Calculated minimum direct gap and formation energy of crystals that contain phosphorus

Calculations with PBE in CP2K gave the minimum direct gap and formation energy of 10 crystals that contain phosphorus. The table shows the results. The formula alone gives the mean atomic mass. No calculation is needed for it.

| crystal | minimum direct gap (eV) | formation energy (eV/atom) | mean atomic mass (u) |
|---|---|---|---|
| B3PN2 (Imm2) | 0.821 | -0.518 | 15.2 |
| Al5P4N (R3m) | 0.598 | -0.589 | 27.3 |
| Al5GaP6 (P31m) | 2.141 | -0.639 | 32.5 |
| AlGa2P2N (Cm) | 0.430 | -0.470 | 40.4 |
| Al4As3P (I-42m) | 1.636 | -0.544 | 45.5 |
| NaSrP (P-62m) | 1.237 | -0.805 | 47.2 |
| Al12BiSb2As3P6 (P1) | 0.778 | -0.427 | 49.5 |
| AlGa4InP6 (P3m1) | 0.939 | -0.421 | 50.5 |
| AlGa3InP5 (Imm2) | 1.362 | -0.457 | 50.6 |
| AlIn3P4 (P-43m) | 1.008 | -0.351 | 61.9 |

There is a trend between the mean atomic mass and the formation energy. Crystals with a higher mean atomic mass mostly show a higher formation energy. An exception is NaSrP. Its mean atomic mass of 47.2 u is higher than the 15.2 u of B3PN2. Its formation energy of -0.805 eV/atom is lower than the -0.518 eV/atom of B3PN2.